# Table of density and mean nearest-neighbour distance, crystals that contain cobalt

For 18 crystals that contain cobalt, density and mean nearest-neighbour distance were computed. The method was PBE, and the program was VASP. The table shows the results. The mean atomic mass is not a calculated result. It follows from the formula.

```
crystal        structure  density (g/cm³)  mean atomic mass (u)  mean nearest-neighbour distance (Å)
MgCo5O6               Cm             4.84                    35                               1.9699
Ti2CoNiSi2        P2_1/m             5.68                    45                               2.3906
Co8Si7Ge              R3             6.95                    46                               2.3190
CdCo2O3               Cm             5.76                    46                               2.0022
CdCo2O3            I-4m2             5.81                    46                               2.0126
CoPdRu2Si8          P4mm             5.54                    49                               2.4020
Ti3Co3SiGe2        P-62m             6.76                    55                               2.4483
Co2SeS            P2_1/m             5.76                    57                               2.2034
TiAlCoMo            Pmmm             6.79                    57                               2.5994
GaCo4Ge3          Pmc2_1             8.17                    65                               2.3933
HfNbCo4Mo2Si4         Pm             8.49                    68                               2.3866
NbCo2          CdI2 type             8.55                    70                               2.5205
CoNi2PtSi2Ge2         Pm             8.69                    72                               2.3367
Nb2CoNi             Pmmm             8.89                    76                               2.6896
Hf3Co3Si2Ge        P-62m            10.53                    93                               2.5150
CoPt3Si2Ge2           Pm            11.59                   106                               2.4057
Co3Pt3Mo2          P-4m2            14.44                   119                               2.6492
CoIr2Ru             C2/m            16.73                   136                               2.6530
```

Where the mean atomic mass is higher, the mean nearest-neighbour distance is mostly larger too. CoNi2PtSi2Ge2 and Ti3Co3SiGe2 break the trend. The mean atomic mass is higher for CoNi2PtSi2Ge2 (72 u) than for Ti3Co3SiGe2 (55 u). The mean nearest-neighbour distance is smaller for CoNi2PtSi2Ge2 (2.3367 Å) than for Ti3Co3SiGe2 (2.4483 Å). Co2SeS and Ti2CoNiSi2 likewise do not follow the tendency. For Co2SeS, the mean atomic mass is 57 u. For Ti2CoNiSi2, it is 45 u. The mean nearest-neighbour distance is 2.2034 Å for Co2SeS and 2.3906 Å for Ti2CoNiSi2. So Co2SeS has the higher mean atomic mass, but its mean nearest-neighbour distance is smaller. The mean nearest-neighbour distance is largest for Nb2CoNi (2.6896 Å) and smallest for MgCo5O6 (1.9699 Å).